Using VASP 6.6.1 with LAK, we computed the density of states near the Fermi level, Fermi velocity and lattice parameter a of 7 crystals with the bcc structure. The table gives the values.

```
crystal,DOS within 0.2 eV of the Fermi level (states/eV per atom),mean Fermi velocity (×10⁵ m/s),a (Å)
Mo,0.54,8.23,3.1963
Sr,1.66,3.13,4.8299
Nb,1.50,5.57,3.3620
Ru,1.93,3.74,3.0771
K,0.68,9.14,5.2757
Cr,0.57,5.50,2.8629
Hf,2.06,3.55,3.6085
```

In most cases, the crystals with the higher density of states near the Fermi level showed the lower Fermi velocity. Nb and Cr went against the tendency. The density of states near the Fermi level was higher for Nb (1.50 states/eV per atom) than for Cr (0.57 states/eV per atom), while the Fermi velocity of Nb (5.57 ×10⁵ m/s) was higher than that of Cr (5.50 ×10⁵ m/s). The density of states near the Fermi level was highest for Hf (2.06 states/eV per atom) and lowest for Mo (0.54 states/eV per atom).